Each row of the table is one of 7 films with (010) faces. The minimum direct gap, electron affinity and ionisation energy are given for each. The calculations used MS2 and were run in GPAW 26.7.0. Before these calculations, each structure was relaxed with PBE.

| crystal | crystal structure | film | minimum direct gap (eV) | electron affinity (eV) | ionisation energy (eV) |
|---|---|---|---|---|---|
| AlGa3As2P2(010) | Cm | 6.0 Å | 0.687 | 4.93 | 5.504 |
| AlGaInP3(010) | Cm | 6.0 Å | 1.026 | 4.84 | 5.693 |
| AlGa2P3(010) | Imm2 | 11.7 Å | 2.050 | 4.35 | 5.803 |
| Ga4As3P(010) | Cm | 10.1 Å | 1.243 | 4.21 | 5.233 |
| Al2GaAs2P(010) | Cm | 4.0 Å | 2.385 | 3.65 | 5.891 |
| Si2TeC2O7(010) | – | 8 Å, Te at the surface | 2.144 | 3.63 | 5.536 |
| SiCO4(010) | – | 8 Å, O at the surface | 6.170 | 2.56 | 8.732 |

A rough rule holds in this set. A larger electron affinity tends to come with a smaller minimum direct gap. Treat it as a tendency only. Not every pair follows the trend. For AlGa2P3(010) the electron affinity is 4.35 eV and the minimum direct gap is 2.050 eV. For Ga4As3P(010) they are 4.21 eV and 1.243 eV. So AlGa2P3(010) has the larger electron affinity, but its minimum direct gap is larger. Which crystal has the largest minimum direct gap? It is SiCO4(010), at 6.170 eV. The smallest belongs to AlGa3As2P2(010), at 0.687 eV.